**Crystals that contain oxygen: maximum atomic spin moments**

The table lists the maximum atomic spin moments of 12 crystals that contain oxygen, calculated with PBEsol in VASP. One column is not a calculated result: the mean atomic mass, which is fixed by the formula.

<table>
<tr><th>crystal</th><th>structure</th><th>max. spin moment of an atom (μB)</th><th>mean atomic mass (u)</th></tr>
<tr><td>DyZnPO</td><td>R-3m</td><td>4.745</td><td>69</td></tr>
<tr><td>Sr2MnGaO5F</td><td>Pmmm</td><td>2.622</td><td>40</td></tr>
<tr><td>CrCo2Pd3O6</td><td>C2/m</td><td>2.579</td><td>49</td></tr>
<tr><td>TaFeS2O2</td><td>P2/m</td><td>2.510</td><td>55</td></tr>
<tr><td>VMnPb3O8</td><td>R3m</td><td>1.562</td><td>66</td></tr>
<tr><td>FeAgO2</td><td>C2/m</td><td>1.438</td><td>49</td></tr>
<tr><td>Ba2CeRuO6</td><td>Fm-3m</td><td>1.370</td><td>61</td></tr>
<tr><td>Pr2Ta2O9</td><td>C2/m</td><td>1.145</td><td>61</td></tr>
<tr><td>AlGaOs4O8</td><td>F-43m</td><td>0.611</td><td>70</td></tr>
<tr><td>In2CuO4</td><td>spinel</td><td>0.602</td><td>51</td></tr>
<tr><td>Mg5CuO6</td><td>Cm</td><td>0.580</td><td>23</td></tr>
<tr><td>HfTiNb2O8</td><td>Pmmm</td><td>0.209</td><td>45</td></tr>
</table>

In this table, no clear link between the mean atomic mass and the maximum atomic spin moment can be seen. Of all the crystals listed, DyZnPO has the largest maximum atomic spin moment (4.745 μB) and HfTiNb2O8 the smallest (0.209 μB). Take DyZnPO (mean atomic mass 69 u, maximum atomic spin moment 4.745 μB) and AlGaOs4O8 (mean atomic mass 70 u, maximum atomic spin moment 0.611 μB): nearly the same mean atomic mass, but clearly different maximum atomic spin moment.